**Films with (100) faces: electron affinity, band gap and ionisation energy**

The electron affinity, band gap and ionisation energy of 11 films with (100) faces are shown below. They were computed with CP2K at the PBE+D3(BJ) level. The crystal structures had been relaxed with PBE before these calculations.

\begin{tabular}{lrrrrr}
\hline
crystal & crystal structure & film & electron affinity (eV) & band gap (eV) & ionisation energy (eV) \\
\hline
Cs2TeC2SN2(100) & – & 8 Å, Te at the surface & 1.488 & 3.57 & 5.06 \\
CsLiTeO4(100) & I-4 & 6.0 Å & 2.610 & 3.10 & 5.71 \\
LaLuO3(100) & Pnma & 12.0 Å & 2.133 & 3.10 & 5.23 \\
Mg2ZnO3(100) & C2/m & 6.4 Å & 3.024 & 2.28 & 5.31 \\
Na2Ag2TeO(100) & Cmm2 & 16.3 Å & 2.667 & 1.57 & 4.24 \\
Na4AgCl5(100) & Immm & 6.0 Å & 3.510 & 1.47 & 4.98 \\
ZnGeN2(100) & Pna2\_1 & 8.3 Å & 4.444 & 1.10 & 5.55 \\
Bi2Se3(100) & Pnma & 5.8 Å & 4.478 & 1.02 & 5.50 \\
LaCuSO(100) & P4/nmm & 6.0 Å & 2.668 & 0.96 & 3.62 \\
BaCdSbF(100) & P4/nmm & 4.6 Å & 2.986 & 0.69 & 3.68 \\
Ag2IBr(100) & P4/nmm & 6.4 Å & 4.847 & 0.50 & 5.34 \\
\hline
\end{tabular}

The table shows a tendency. The larger the electron affinity, the smaller the band gap, in most cases. Compare Na4AgCl5(100) and LaCuSO(100). The electron affinity is 3.510 eV for Na4AgCl5(100) and 2.668 eV for LaCuSO(100). The band gap is 1.47 eV for Na4AgCl5(100) and 0.96 eV for LaCuSO(100). So Na4AgCl5(100) has the larger electron affinity but the larger band gap.

The band gap ranges from 0.50 eV for Ag2IBr(100) to 3.57 eV for Cs2TeC2SN2(100). The 3 crystals that contain tellurium have a mean band gap of 2.75 eV. The others have a mean of 1.39 eV.